For 10 crystals of space group P4mm, the densities of states near the Fermi level were computed with r2SCAN. The program used was Quantum ESPRESSO. The table summarises the results. The geometry of each crystal was fixed in advance by a relaxation with PBEsol. The mean atomic mass is included for comparison. It is fixed by the formula and is not a computed result.

| crystal | DOS within 0.2 eV of the Fermi level (states/eV per atom) | mean atomic mass (u) |
|---|---|---|
| Mn2FeNi | 0.92 | 56.10 |
| LaYCo2Si2 | 0.71 | 66.98 |
| MnFeNiPd | 0.55 | 68.97 |
| Mn2Fe2CoNi3 | 0.58 | 57.07 |
| ScNiO3 | 0.29 | 30.33 |
| Fe3PdPt | 0.55 | 93.81 |
| Fe3NiPt | 0.63 | 84.26 |
| MnFeCoNi | 0.72 | 57.10 |
| ScMnCoMo | 1.18 | 63.69 |
| MnFeNiPt | 0.58 | 91.14 |

- Of the crystals in the table, ScMnCoMo has the highest density of states near the Fermi level, 1.18 states/eV per atom, and ScNiO3 has the lowest, 0.29 states/eV per atom.
- If we compare density of states near the Fermi level and mean atomic mass, no consistent pattern emerges in this set.
- Of the crystals in the table, 4 contain cobalt. Their mean density of states near the Fermi level is 0.80 states/eV per atom, whereas the remaining crystals have a mean of 0.59 states/eV per atom.